## Table of maximum atomic spin moment and maximum gap near the Fermi level for point defects in crystals that contain zirconium

This table holds maximum atomic spin moment and maximum gap near the Fermi level for 7 point defects in crystals that contain zirconium, each obtained from PBE calculations run in SIESTA. Geometry relaxation was done separately, with PBEsol.

```
crystal    crystal structure                                       defect  max. spin moment of an atom (μB)  max. gap near the Fermi level (eV)
BaZrP2O8               P-3m1                   Ge-doped, cell of 36 atoms                               0.5                                 3.9
ZrHf3O8                 Pmm2   Hf vacancy (site 1 of 2), cell of 23 atoms                               0.6                                 3.7
ZrO2                    Pnma                                      6.25% N                               0.7                                 2.7
ZrHfSi2O8              I-4m2                   Bi-doped, cell of 36 atoms                               0.3                                 2.7
ZrTiPb2O6               P4mm  middle pair of Cl dopants, cell of 30 atoms                               0.7                                 2.4
ZrGeO4                  Cmmm                 Ge vacancy, cell of 23 atoms                               1.0                                 2.2
ZrGe3O8                 Pmmm   Ge vacancy (site 3 of 3), cell of 35 atoms                               0.8                                 1.0
```

The Ge vacancy in ZrGeO4 has the largest maximum atomic spin moment in the table, 1.0 μB, and Bi-doped ZrHfSi2O8 the smallest, 0.3 μB. The maximum gap near the Fermi level and the maximum atomic spin moment tend to move in opposite directions across the table. The Hf vacancy in ZrHf3O8 and Bi-doped ZrHfSi2O8 go against this: the Hf vacancy in ZrHf3O8 has the larger maximum gap near the Fermi level (3.7 eV against 2.7 eV), yet its maximum atomic spin moment is larger, 0.6 μB against 0.3 μB.